For 7 crystals of space group P-3m1, we worked out the minimum direct gaps. The method was G0W0@PBE, and the program was ABINIT 10.8.3. The table shows the values. Before these calculations, the structures had been relaxed with a different method, r2SCAN+D3(BJ). The mean atomic mass follows from the formula alone. It is not a result of the calculations.

| crystal | mean atomic mass (u) | minimum direct gap (eV) |
|---|---|---|
| MgH2O2 | 11.66 | 7.600 |
| ZnH2O2 | 19.88 | 5.092 |
| CdH2O2 | 29.28 | 3.990 |
| SiH | 14.55 | 3.231 |
| ZrSnS4 | 56.36 | 2.407 |
| HfSnSe2S2 | 86.54 | 1.618 |
| HfSnSe4 | 102.18 | 1.589 |

In the table, the minimum direct gap ranges from 1.589 eV for HfSnSe4 to 7.600 eV for MgH2O2. So MgH2O2 has the largest minimum direct gap and HfSnSe4 the smallest minimum direct gap. There is a trend in the table. Crystals with a higher mean atomic mass tend to have a smaller minimum direct gap. The trend does not hold for ZnH2O2 and SiH. ZnH2O2 has a mean atomic mass of 19.88 u and SiH one of 14.55 u. Still, the minimum direct gap of ZnH2O2 is larger: 5.092 eV against 3.231 eV. 3 crystals in the table contain oxygen. Their mean minimum direct gap is 5.561 eV. The other crystals have a mean minimum direct gap of 2.211 eV.